# Volume per atom and lattice parameter c of crystals of space group P4mm that contain carbon

For 9 crystals of space group P4mm that contain carbon I give here the volume per atom and lattice parameter c. The values come from my own calculations with LDA, run in CP2K 2026.2.

```
crystal      volume per atom (Å³)   c (Å)
Mg2Co3Ni3C2                  10.3  7.4359
Zr3Ti3In2C2                  16.4  8.6404
Al2TlPC                      18.8  6.6372
KTi2PC                       20.7  6.4969
RbTi2PC                      21.9  6.8246
Na2Mg2CS                     17.6  6.3274
CsTi2PC                      23.1  7.1730
Na2Mn2CS                     17.2  8.4535
Y6GaPbBC                     22.6  9.7144
```

I find no clear connection between lattice parameter c and volume per atom among these crystals. Taking only the 4 crystals that contain phosphorus, I get a mean lattice parameter c of 6.7829 Å. For the rest the mean is 8.1143 Å. In the series KTi2PC 6.4969 Å, RbTi2PC 6.8246 Å, CsTi2PC 7.1730 Å a single element is replaced by the next one down its group each time, and each replacement raises the lattice parameter c. The lattice parameter c ranges from 6.3274 Å for Na2Mg2CS to 9.7144 Å for Y6GaPbBC. These calculations say nothing about whether each crystal can be made. Some of them exist only on paper.